### Computed density of states near the Fermi level and work function of sheets that contain sulfur

The table below lists 14 sheets that contain sulfur with their density of states near the Fermi level and work function. All of these values come from r2SCAN calculations run in GPAW 26.7.0. These calculations use structures that were relaxed with a different method, PBE+D3(BJ).

```json
[
  {"crystal": "TiS2", "form": "4 layers", "DOS within 0.2 eV of the Fermi level (states/eV per atom)": 0.1, "work function (eV)": 5.95},
  {"crystal": "ZrSnSe2S2", "form": "single layer", "DOS within 0.2 eV of the Fermi level (states/eV per atom)": 0.1, "work function (eV)": 6.07},
  {"crystal": "TiSeS", "form": "turned 180°, Se over S", "DOS within 0.2 eV of the Fermi level (states/eV per atom)": 0.2, "work function (eV)": 5.62},
  {"crystal": "B2TeS2", "form": "turned 180°, S over S", "DOS within 0.2 eV of the Fermi level (states/eV per atom)": 0.3, "work function (eV)": 3.73},
  {"crystal": "Nb2CS2", "form": "3 layers", "DOS within 0.2 eV of the Fermi level (states/eV per atom)": 0.3, "work function (eV)": 5.71},
  {"crystal": "Ta2SiS2", "form": "single layer", "DOS within 0.2 eV of the Fermi level (states/eV per atom)": 0.3, "work function (eV)": 5.22},
  {"crystal": "LiTa2S4", "form": "single layer", "DOS within 0.2 eV of the Fermi level (states/eV per atom)": 0.3, "work function (eV)": 5.90},
  {"crystal": "TaWS4", "form": "2 layers", "DOS within 0.2 eV of the Fermi level (states/eV per atom)": 0.4, "work function (eV)": 6.01},
  {"crystal": "TiTaSe2S2", "form": "2 layers", "DOS within 0.2 eV of the Fermi level (states/eV per atom)": 0.4, "work function (eV)": 5.21},
  {"crystal": "TaMoS4", "form": "2 layers", "DOS within 0.2 eV of the Fermi level (states/eV per atom)": 0.4, "work function (eV)": 6.15},
  {"crystal": "ReMoS4", "form": "single layer", "DOS within 0.2 eV of the Fermi level (states/eV per atom)": 0.5, "work function (eV)": 4.64},
  {"crystal": "VS2", "form": "turned 180°, S over S", "DOS within 0.2 eV of the Fermi level (states/eV per atom)": 0.7, "work function (eV)": 5.59},
  {"crystal": "TaS2", "form": "turned 180°, S over a hollow", "DOS within 0.2 eV of the Fermi level (states/eV per atom)": 0.7, "work function (eV)": 6.08},
  {"crystal": "NbS2", "form": "3 layers", "DOS within 0.2 eV of the Fermi level (states/eV per atom)": 0.8, "work function (eV)": 6.25}
]
```

If you look for a relation between the work function and the density of states near the Fermi level here, you won't find a clear one. If you scan the work function column, the top value belongs to NbS2 with 6.25 eV and the bottom value to B2TeS2 with 3.73 eV. TaWS4 (6.01 eV) and TaS2 (6.08 eV) are close in work function. In density of states near the Fermi level they are clearly apart, at 0.4 states/eV per atom and 0.7 states/eV per atom.